Computed density of states near the Fermi level and work function for a set of films that contain silicon

Listed below are 12 films that contain silicon together with their density of states near the Fermi level and work function. Each value comes from a calculation with MS2 in GPAW 26.7.0. Before these calculations, the structures were relaxed with PBEsol.

```
crystal,crystal structure,film,DOS within 0.2 eV of the Fermi level (states/eV per atom),work function (eV)
TiSi2(001),Fddd,6.4 Å,0.83,3.81
TiTaSi2(11-20),P-6m2,4.4 Å,0.81,3.52
TaSi2(0001),P6_222,10.9 Å,0.69,4.21
TaWSi3Ge(010),Amm2,6.9 Å,0.67,4.33
TiPdSi2(100),P2_1/m,9.7 Å,0.47,4.55
Ba2Ca3Al5Si5(11-20),–,"10 Å, Ba at the surface",0.45,3.27
Sr2Ca3Al5Si5(11-20),–,"10 Å, Sr at the surface",0.42,3.83
SiGeSn2(010),–,"8 Å, Sn at the surface",0.38,4.28
PdPtSiGe(010),Pmc2_1,18.3 Å,0.34,4.27
HfSi(10-10),NiAs type,15.9 Å,0.24,4.45
Si3C(11-20),R3m,9.9 Å,0.22,4.83
Si4GeC(11-20),P3m1,7.2 Å,0.18,4.89
```

The work function and the density of states near the Fermi level mostly move in opposite directions. A crystal with a larger work function usually has a lower density of states near the Fermi level. Comparing TiPdSi2(100) with PdPtSiGe(010) shows an exception. The work function of TiPdSi2(100) is larger (4.55 eV against 4.27 eV), while its density of states near the Fermi level is higher (0.47 states/eV per atom against 0.34 states/eV per atom). TaWSi3Ge(010) and SiGeSn2(010) have nearly the same work function (4.33 eV and 4.28 eV), yet their values of density of states near the Fermi level differ clearly: 0.67 states/eV per atom and 0.38 states/eV per atom.